### Calculated band gaps of crystals that contain tin

We calculate the band gaps of 9 crystals that contain tin with PBEsol, using CP2K 2026.2, and collect the results in the table below. We take the structures from an earlier relaxation with LDA. We take the mean atomic mass from the formula, not from the calculations.

```
crystal	structure	mean atomic mass (u)	band gap (eV)
Li8SnO6	P6_3cm	18.0	2.70
MgSnO3	R-3	38.2	2.83
Ge5SnN8	R-3m	42.4	1.60
BaSrTiSnO6	Pmmm	48.8	2.85
TiSnPb2O6	P4/mmm	67.7	1.58
NbSnPb2O6	P4/mmm	72.2	0.00
Pd2GeSn	Pmn2_1	101.0	0.00
Ag3Pd3Sn2	Pmm2	110.0	0.00
AuSn4	Ccce	134.4	0.00
```

The 5 crystals that contain oxygen have a mean band gap of 1.99 eV, the others one of 0.40 eV. Most crystals that have a higher mean atomic mass show a smaller band gap. The tendency does not hold for BaSrTiSnO6 and Li8SnO6. With 48.8 u against 18.0 u, BaSrTiSnO6 has the higher mean atomic mass, yet its band gap (2.85 eV) is larger than that of Li8SnO6 (2.70 eV).